A table of minimum optical phonon frequency, lattice parameter a and maximum zone-centre phonon frequency without LO shift for crystals with the rutile structure

We calculated the minimum optical phonon frequency, lattice parameter a and maximum zone-centre phonon frequency without LO shift of 12 crystals with the rutile structure with PBE, using VASP. The results are shown in the table below.

| crystal | min. optical phonon at Γ (cm⁻¹) | a (Å) | max. phonon at Γ, no LO shift (cm⁻¹) |
|---|---|---|---|
| FeBr2 | 21.39 | 6.31 | 184.1 |
| CaCl2 | 16.91 | 6.46 | 240.3 |
| RuSn2 | 39.83 | 6.63 | 244.3 |
| FeCl2 | 10.13 | 5.94 | 275.1 |
| ZnCl2 | -82.48 | 6.20 | 284.6 |
| CdF2 | 45.17 | 5.21 | 431.1 |
| VF2 | 66.08 | 4.83 | 455.1 |
| CeO2 | 79.23 | 5.15 | 617.4 |
| ZrO2 | 116.19 | 4.90 | 748.8 |
| TiO2 | -91.50 | 4.65 | 769.5 |
| HfO2 | 94.09 | 4.86 | 777.5 |
| MgH2 | 183.88 | 4.51 | 1475.8 |

There is a tendency in the table: where the maximum zone-centre phonon frequency without LO shift is higher, the lattice parameter a is usually smaller. It is a tendency, not a strict law, so some crystals may not follow it. We can see an exception when we compare RuSn2 with FeBr2. RuSn2 has the higher maximum zone-centre phonon frequency without LO shift (244.3 cm⁻¹ against 184.1 cm⁻¹), and yet its lattice parameter a of 6.63 Å is larger than the 6.31 Å of FeBr2. The 3 crystals that contain chlorine have a mean lattice parameter a of 6.20 Å, while the rest have a mean of 5.23 Å.

Imaginary phonon frequencies are shown in the table as negative numbers. If one appears, we can conclude that the structure is not stable in the form given here.